This table holds calculated minimum direct gaps for 15 crystals that contain selenium. The calculations used HSE06 and were run in VASP 6.6.1. The geometries come from a prior relaxation carried out with PBE. Mean atomic masses are taken from the formulas and are not calculated results.

```
crystal,structure,minimum direct gap (eV),mean atomic mass (u)
CdSe,P3_221,1.07,95.7
Pb3SeS2,C2/m,0.95,127.4
NbTl3Se4,I-43m,2.87,127.7
LaCuSeO,P4/nmm,2.74,74.4
Be2Cd2HgSe5,P3m1,0.91,83.8
Pb2SeS,P3m1,1.85,131.4
CaHgPbSe3,P-6,1.07,114.1
Zn2Hg2TeSe2S,R3m,0.67,106.2
ZnCd3Hg2Se5S,P3m1,0.64,102.6
GePb4Te2Se3,Cm,0.77,139.4
GaAgSeS,I2_12_12_1,1.63,72.2
In2Cu2Se3S,C2,0.79,78.2
ZnIn2Se4,I-42m,1.70,87.3
Pb2SeS,P4/mmm,0.81,131.4
SnPb2Se3,P-3m1,0.54,128.3
```

The largest minimum direct gap in the table belongs to NbTl3Se4 (2.87 eV), the smallest to SnPb2Se3 (0.54 eV). In this table, the minimum direct gap and the mean atomic mass show no clear relation.